**Computed band gaps of selected crystals that contain hydrogen**

This table gives the band gaps of 14 crystals that contain hydrogen, as obtained from HSE06 calculations carried out in PySCF. All structures were taken from an earlier relaxation with PBEsol. No calculation is needed for the mean atomic mass, which follows from the formula.

```
crystal  structure  mean atomic mass (u)  band gap (eV)
H4BrN        P-43m                 16.32           5.47
Li4HI3       Pm-3m                 51.18           4.28
Li4H3I       Pm-3m                 19.71           4.13
K4H3I        Pm-3m                 35.79           4.02
K4HI3        Pm-3m                 67.26           4.00
Li2HI       P4/mmm                 35.45           3.94
K2HI        P4/mmm                 51.53           3.88
CsRbH2      P4/mmm                 55.10           3.63
RbH      rock salt                 43.24           3.59
RbKH2       P4/mmm                 31.65           3.50
LiH      rock salt                  3.97           3.46
CsH      rock salt                 66.96           2.80
CuH       wurtzite                 32.28           1.37
RbTlH2      P4/mmm                 72.97           0.55
```

The band gap ranges from 0.55 eV for RbTlH2 to 5.47 eV for H4BrN. We find no clear connection between the band gap and the mean atomic mass for these crystals.